Computed density and net spin moment per atom of crystals that contain vanadium

Below you find the density and net spin moment per atom for 13 crystals that contain vanadium. The numbers are calculated values. We used WC in SIESTA. No calculation is behind the mean atomic mass. You can read it off the formula.

| crystal | structure | mean atomic mass (u) | density (g/cm³) | net moment per atom (μB) |
|---|---|---|---|---|
| VPd3 | I4/mmm | 92.6 | 10.9 | 0.157 |
| VW3O8 | Cmmm | 60.9 | 9.4 | 0.076 |
| Hf2VWO8 | Cmmm | 60.0 | 8.5 | 0.250 |
| Hf3VO8 | Cmmm | 59.5 | 8.4 | 0.083 |
| Hf3VO8 | C2/m | 59.5 | 8.4 | 0.083 |
| VSe | Cmcm | 65.0 | 6.2 | 0.000 |
| TiV2WO8 | Pm | 38.5 | 6.2 | 0.262 |
| Ti2VWO8 | Cmmm | 38.2 | 6.0 | 0.232 |
| Nb3VO8 | C222 | 38.1 | 5.6 | 0.053 |
| Nb3VO8 | C2/m | 38.1 | 5.6 | 0.236 |
| La6TiVO12 | P-62m | 56.2 | 4.6 | 0.122 |
| TiVO4 | Pnc2 | 27.1 | 4.6 | 0.166 |
| Ti3VO8 | C2/m | 26.9 | 4.4 | 0.083 |

VPd3 has the highest density in the table, at 10.9 g/cm³. Ti3VO8 has the lowest density, at 4.4 g/cm³. Compare the density with the mean atomic mass. On the whole, a higher density comes with a higher mean atomic mass.

The tendency does not always hold. For Hf2VWO8 the density is 8.5 g/cm³, for VSe it is 6.2 g/cm³. The mean atomic mass of Hf2VWO8 is 60.0 u, which is lower than the 65.0 u of VSe. Although VSe has the heavier atoms, Hf2VWO8 is denser. What decides it is the volume per atom, 17.33 Å³ in VSe against 11.69 Å³ in Hf2VWO8. Compare Ti2VWO8 with La6TiVO12 as well. For Ti2VWO8, the density is higher: 6.0 g/cm³ against 4.6 g/cm³. The mean atomic mass of Ti2VWO8 is lower all the same, with 38.2 u against 56.2 u. The crystal La6TiVO12 has heavier atoms than Ti2VWO8, yet a lower density. The reason is space. Each atom in La6TiVO12 has a volume of 20.09 Å³, while in Ti2VWO8 it is 10.54 Å³. Among the crystals that contain titanium, 5 in all, the mean density is 5.2 g/cm³. Among the others it is 7.9 g/cm³.